Calculations with GPAW 26.7.0 at the PBE+D3(BJ) level furnish the band gaps of the 15 crystals that contain oxygen collected in the following table. The calculations start from structures that had been relaxed with PBE. The mean atomic mass is not a result of the calculations but follows directly from the chemical formula.

```
crystal    structure  mean atomic mass (u)  band gap (eV)
NaInH2O2          C2                    29           0.00
Te2SeO9        P-3m1                    40           0.00
ZnCd3O4        Pm-3m                    58           0.00
CdSnO3          Pnma                    56           0.58
ZnO         wurtzite                    41           0.73
BiSbO4          Cmmm                    66           0.82
GeSnO4      P2_12_12                    43           0.83
MgZn6CdO8       Imm2                    41           0.87
SrSn2PbO6      I-42m                    63           1.37
CaCu2O2     I4_1/amd                    40           1.55
AlGa2InO6         Cm                    38           1.68
Ga3NO3          R-3m                    39           1.74
ZnSn2PbO6         Cm                    61           1.99
ZnAl4CdO8      F-43m                    30           3.10
LaLuAl2O6      I-42m                    46           3.91
```

A mean band gap of 2.90 eV is found for the 3 crystals that contain aluminium, and one of 0.87 eV for the remaining crystals. One looks in vain here for a systematic link between the mean atomic mass and the band gap.